For 7 crystals that contain nickel, the densities of states near the Fermi level given below were calculated with HISS+SOC using the unnamed plane-wave code. Before these calculations, the structures had been relaxed using r2SCAN. Mean atomic masses in the table follow from the formulas and are not outputs of the calculations.

| crystal | structure | DOS within 0.2 eV of the Fermi level (states/eV per atom) | mean atomic mass (u) |
|---|---|---|---|
| Al3NiRu2 | Cmmm | 0.2 | 57.0 |
| NiCu3 | P6_3/mmc | 0.3 | 62.3 |
| In6Ni | P4/mmm | 0.4 | 106.8 |
| NiAuSn | I4/mmm | 0.4 | 124.8 |
| Ni4Mo | I4/m | 0.6 | 66.1 |
| NiRu5 | P-6m2 | 0.7 | 94.0 |
| NiIr | R-3m | 0.7 | 125.5 |

The density of states near the Fermi level and the mean atomic mass tend to rise together in this table. Take NiRu5 and NiAuSn. The density of states near the Fermi level of NiRu5 is higher, 0.7 states/eV per atom against 0.4 states/eV per atom, but its mean atomic mass, 94.0 u, is lower than that of NiAuSn, 124.8 u.